Here, 7 films that contain cadmium are listed with their ionisation energy, electron affinity, surface energy and minimum direct gap. Each value was computed with AM05 in SIESTA.

| crystal | crystal structure | film | ionisation energy (eV) | electron affinity (eV) | surface energy (J/m²) | minimum direct gap (eV) |
|---|---|---|---|---|---|---|
| Cd3TeSeS(010) | Cm | 4.3 Å | 5.7 | 3.43 | 0.24 | 2.27 |
| Cd2SeS(11-20) | R3m | 6.3 Å | 5.7 | 3.93 | 0.37 | 1.81 |
| MgCd2HgSe4(010) | Cm | 10.7 Å | 5.8 | 4.32 | 0.32 | 1.44 |
| CdHgTeSe(11-20) | R3m | 8.9 Å | 5.2 | 4.17 | 0.21 | 1.07 |
| ZnCd2SeS2(11-20) | P3m1 | 4.1 Å | 5.8 | 3.34 | 0.34 | 2.50 |
| Zn3Cd2S5(11-20) | R3m | 3.9 Å | 6.2 | 3.28 | 0.33 | 2.91 |
| HgCdTe2(11-20) | P3m1 | 4.6 Å | 5.3 | 3.05 | 0.19 | 2.28 |

Of all crystals in the table, Zn3Cd2S5(11-20) has the largest minimum direct gap, at 2.91 eV. CdHgTeSe(11-20) has the smallest minimum direct gap, at 1.07 eV. Crystals with a larger minimum direct gap tend to have a smaller electron affinity. This is a general trend and not a strict rule. The trend does not hold for MgCd2HgSe4(010) and CdHgTeSe(11-20). MgCd2HgSe4(010) has a minimum direct gap of 1.44 eV, while CdHgTeSe(11-20) has 1.07 eV. However, MgCd2HgSe4(010) has an electron affinity of 4.32 eV, which is larger than the 4.17 eV of CdHgTeSe(11-20). The mean minimum direct gap differs between two groups. It is 2.37 eV for the 4 crystals that contain sulfur. It is 1.60 eV for the others.